Point defects in crystals that contain copper: density of states near the Fermi level and distance to the site's neighbours

Here are density of states near the Fermi level and distance to the site's neighbours of 9 point defects in crystals that contain copper. Every number comes from a PBEsol calculation in Quantum ESPRESSO 7.5.

<table>
<tr><th>crystal</th><th>crystal structure</th><th>defect</th><th>DOS within 0.4 eV of the Fermi level (states/eV per atom)</th><th>mean distance to neighbours (Å)</th></tr>
<tr><td>MgCu2O3</td><td>Pmmn</td><td>12.5% Fe</td><td>0.405</td><td>1.8629</td></tr>
<tr><td>KCuF3</td><td>cubic perovskite</td><td>25% Au</td><td>0.297</td><td>2.1875</td></tr>
<tr><td>CuO</td><td>wurtzite</td><td>Cl-doped, cell of 36 atoms</td><td>1.027</td><td>2.3474</td></tr>
<tr><td>Cu5Pt</td><td>P-3m1</td><td>20% Fe</td><td>0.821</td><td>2.5276</td></tr>
<tr><td>Al2Cu2Rh</td><td>R3m</td><td>25% Si</td><td>0.453</td><td>2.5974</td></tr>
<tr><td>MgCuSb</td><td>half-Heusler</td><td>12.5% Ag</td><td>0.169</td><td>2.6631</td></tr>
<tr><td>Al2Cu4Pt</td><td>R3m</td><td>6.25% Cd</td><td>0.340</td><td>2.7153</td></tr>
<tr><td>Ti3Al2Cu2</td><td>I4mm</td><td>10% Pt</td><td>0.706</td><td>2.7168</td></tr>
<tr><td>AlCu3Ag4</td><td>Pmm2</td><td>25% Cd</td><td>0.308</td><td>2.8208</td></tr>
</table>

Of all entries, AlCu3Ag4 with 25% Cd has the largest distance to the site's neighbours, at 2.8208 Å. MgCu2O3 with 12.5% Fe has the smallest, at 1.8629 Å. Knowing the distance to the site's neighbours of a crystal here tells you little about its density of states near the Fermi level. The 4 crystals that contain aluminium have a mean distance to the site's neighbours of 2.7126 Å, the rest a mean of 2.3177 Å.